The table below lists the gap between filled and empty levels and maximum atomic spin moment of 8 point defects in crystals that contain hafnium, calculated with PBE0@PBE in GPAW 26.7.0. All geometries come from an earlier relaxation with PBE.

| crystal | crystal structure | defect | gap between filled and empty levels (eV) | max. spin moment of an atom (μB) |
|---|---|---|---|---|
| Zr3Hf3N4O6 | Cm | 12.5% C | 1.498 | 0.2 |
| ZrHfO4 | P-4m2 | Hf vacancy, cell of 23 atoms | 2.304 | 0.4 |
| HfGeO4 | I4_1/a | Ge vacancy, cell of 23 atoms | 2.745 | 0.4 |
| ZrHfSi2O8 | I-4m2 | 12.5% N | 2.784 | 0.3 |
| Zr3HfO8 | Amm2 | 12.5% N | 2.167 | 0.2 |
| Ca2ZrHfS6 | R3 | As-doped, cell of 30 atoms | 1.696 | 0.3 |
| ZrHf2MoO8 | Amm2 | O vacancy (site 3 of 6), cell of 23 atoms | 2.850 | 1.6 |
| ZrHfGe2O8 | I-4 | Ge vacancy (site 1 of 2), cell of 23 atoms | 2.657 | 0.4 |

As a general tendency, a larger gap between filled and empty levels goes with a larger maximum atomic spin moment in this table. Compare ZrHfSi2O8 with 12.5% N with the Hf vacancy in ZrHfO4. The gap between filled and empty levels of ZrHfSi2O8 with 12.5% N is larger (2.784 eV against 2.304 eV), yet its maximum atomic spin moment (0.3 μB) is smaller than that of the Hf vacancy in ZrHfO4 (0.4 μB). The largest gap between filled and empty levels in the table belongs to the O vacancy in ZrHf2MoO8 (2.850 eV), the smallest to Zr3Hf3N4O6 with 12.5% C (1.498 eV).